### Band gap, ionisation energy and electron affinity for a set of films that contain indium

In this table, 12 films that contain indium appear with their band gap, ionisation energy and electron affinity. None of the numbers were measured. All were calculated with PBE+D3 in VASP. All structures were first relaxed with PBEsol, and these relaxed structures were used here.

```json
[
  {"crystal": "GaInSbAs(11-20)", "crystal structure": "P3m1", "film": "8.6 Å", "band gap (eV)": 0.995, "ionisation energy (eV)": 4.837, "electron affinity (eV)": 3.8},
  {"crystal": "AlGaInSb3(100)", "crystal structure": "Imm2", "film": "4.4 Å", "band gap (eV)": 0.922, "ionisation energy (eV)": 4.810, "electron affinity (eV)": 3.9},
  {"crystal": "AlIn2Sb2As(11-20)", "crystal structure": "P3m1", "film": "8.9 Å", "band gap (eV)": 0.898, "ionisation energy (eV)": 4.789, "electron affinity (eV)": 3.9},
  {"crystal": "AlIn4As3P2(100)", "crystal structure": "I-4m2", "film": "8.4 Å", "band gap (eV)": 1.151, "ionisation energy (eV)": 5.055, "electron affinity (eV)": 3.9},
  {"crystal": "In2AsP(11-20)", "crystal structure": "R3m", "film": "8.5 Å", "band gap (eV)": 1.098, "ionisation energy (eV)": 5.042, "electron affinity (eV)": 3.9},
  {"crystal": "InCu3O2(0001)", "crystal structure": "R-3m", "film": "13.0 Å", "band gap (eV)": 0.296, "ionisation energy (eV)": 4.278, "electron affinity (eV)": 4.0},
  {"crystal": "AlGaInN3(100)", "crystal structure": "P2_1", "film": "14.7 Å", "band gap (eV)": 1.472, "ionisation energy (eV)": 5.505, "electron affinity (eV)": 4.0},
  {"crystal": "InAuTe2(11-20)", "crystal structure": "R3m", "film": "9.1 Å", "band gap (eV)": 0.768, "ionisation energy (eV)": 4.987, "electron affinity (eV)": 4.2},
  {"crystal": "GaInO3(0001)", "crystal structure": "R-3", "film": "18.8 Å", "band gap (eV)": 1.752, "ionisation energy (eV)": 6.163, "electron affinity (eV)": 4.4},
  {"crystal": "In2CdSe4(101)", "crystal structure": "I-42m", "film": "5.2 Å", "band gap (eV)": 1.381, "ionisation energy (eV)": 6.177, "electron affinity (eV)": 4.8},
  {"crystal": "InN(110)", "crystal structure": "zinc blende", "film": "14.1 Å", "band gap (eV)": 0.327, "ionisation energy (eV)": 5.182, "electron affinity (eV)": 4.9},
  {"crystal": "AlInS3(11-20)", "crystal structure": "R3c", "film": "12.6 Å", "band gap (eV)": 1.097, "ionisation energy (eV)": 6.113, "electron affinity (eV)": 5.0}
]
```

At the top end of the band gap range stands GaInO3(0001) with 1.752 eV. The bottom end is InCu3O2(0001) with 0.296 eV. Crystals with a larger band gap mostly have a higher ionisation energy as well, though the rule does not hold for every pair. For GaInSbAs(11-20) and InN(110) the tendency is reversed: band gap 0.995 eV against 0.327 eV, ionisation energy 4.837 eV against 5.182 eV, so GaInSbAs(11-20) has the larger band gap but the lower ionisation energy. For the crystals that contain gallium, 4 in number, the mean band gap is 1.285 eV. The rest come to 0.877 eV.